Worked example: change in volume per atom, density of states near the Fermi level and distance to the site's neighbours for point defects in crystals that contain tungsten

The change in volume per atom, density of states near the Fermi level and distance to the site's neighbours of 7 point defects in crystals that contain tungsten are given below. These values come from calculations with PBE+D3(BJ) in the unnamed code.

```
crystal    crystal structure                      defect  change in volume (%)  DOS within 0.4 eV of the Fermi level (states/eV per atom)  mean distance to neighbours (Å)
NbWTeSe3                P3m1  Bi-doped, cell of 24 atoms                 2.850                                                      0.416                             2.97
NbW2Se2S4                 Cm                      25% Al                 2.195                                                      0.393                             2.50
WTe2                  Pmn2_1  Cl-doped, cell of 24 atoms                -0.073                                                      0.298                             2.48
W2Te3Se                   Pm                      25% Nb                -0.488                                                      0.366                             2.83
WMoS2O2                P-6m2   N-doped, cell of 24 atoms                -0.943                                                      0.203                             1.97
NbWSeS3                 P3m1  Cr-doped, cell of 24 atoms                -1.679                                                      0.297                             2.41
NbWSe4                 P-6m2                    6.25% Cl                -1.742                                                      0.383                             2.48
```

For Bi-doped NbWTeSe3 the density of states near the Fermi level is 0.416 states/eV per atom, the highest value in the table. For N-doped WMoS2O2 it is 0.203 states/eV per atom, the lowest value. The distance to the site's neighbours and the density of states near the Fermi level go roughly hand in hand here. A larger distance to the site's neighbours generally comes with a higher density of states near the Fermi level. An exception to the trend: W2Te3Se with 25% Nb has a larger distance to the site's neighbours than NbW2Se2S4 with 25% Al (2.83 Å against 2.50 Å), but a lower density of states near the Fermi level (0.366 states/eV per atom against 0.393 states/eV per atom). We now average the density of states near the Fermi level over two groups. For the 4 crystals that contain niobium, the mean is 0.372 states/eV per atom. For all others it is 0.289 states/eV per atom. Take NbW2Se2S4 with 25% Al (distance to the site's neighbours 2.50 Å) and Cl-doped WTe2 (distance to the site's neighbours 2.48 Å). These values are close. The densities of states near the Fermi level, 0.393 states/eV per atom and 0.298 states/eV per atom, are not.